# Crystals of three elements: elastic constant C11, bulk modulus and elastic constant C13

The table lists the elastic constant C11, bulk modulus and elastic constant C13 of 7 crystals of three elements, calculated with PET-OMat-S in UPET.

| crystal | structure | C11 (GPa) | bulk modulus (GPa) | C13 (GPa) |
|---|---|---|---|---|
| Nb2MnFe | P4/mmm | 302.35 | 187.27 | 132.01 |
| GaAlN2 | P-4m2 | 367.46 | 180.19 | 133.41 |
| WMoO6 | P6/mmm | 345.55 | 161.38 | 26.52 |
| Ta2NbP3 | P-62c | 182.10 | 156.37 | 116.96 |
| AlGa2Fe9 | I4/mmm | 239.45 | 113.94 | 111.74 |
| Li4VO4 | I-4 | 72.08 | 55.98 | 49.69 |
| In4As3P | R3m | 91.64 | 50.25 | 26.56 |

For Nb2MnFe the bulk modulus is 187.27 GPa, the highest bulk modulus listed. For In4As3P it is 50.25 GPa, the lowest bulk modulus listed. Where the bulk modulus is higher, the elastic constant C11 is usually higher too. Compare Nb2MnFe and GaAlN2: bulk modulus 187.27 GPa against 180.19 GPa, elastic constant C11 302.35 GPa against 367.46 GPa. Despite the higher bulk modulus, Nb2MnFe has the lower elastic constant C11.